Using VASP, the maximum gap near the Fermi level and maximum atomic spin moment of 7 point defects in crystals that contain hafnium were calculated with HSE06. The results are tabulated below. Structural relaxation had been carried out separately, with PBE, prior to these calculations.

| crystal | crystal structure | defect | max. gap near the Fermi level (eV) | max. spin moment of an atom (μB) |
|---|---|---|---|---|
| HfSeS | – | Se vacancy, sheet, cell of 35 atoms | 1.62 | 0.000 |
| HfO2 | P4_2/nmc | In-doped, cell of 24 atoms | 5.17 | 0.070 |
| ZrHf2TiO8 | P-42m | Hf vacancy, cell of 23 atoms | 3.01 | 0.378 |
| HfSn3O8 | Pmmm | Sn vacancy (site 3 of 3), cell of 23 atoms | 0.71 | 0.577 |
| ZrHfSi2O8 | I-4 | Si vacancy (site 1 of 2), cell of 23 atoms | 3.22 | 0.694 |
| Zr3HfO8 | P-42m | Zr vacancy (site 2 of 2), cell of 23 atoms | 2.81 | 0.698 |
| Zr2HfTiO8 | I-42m | H interstitial, cell of 25 atoms | 3.53 | 0.872 |

Across the table, the maximum gap near the Fermi level shows no clear dependence on the maximum atomic spin moment.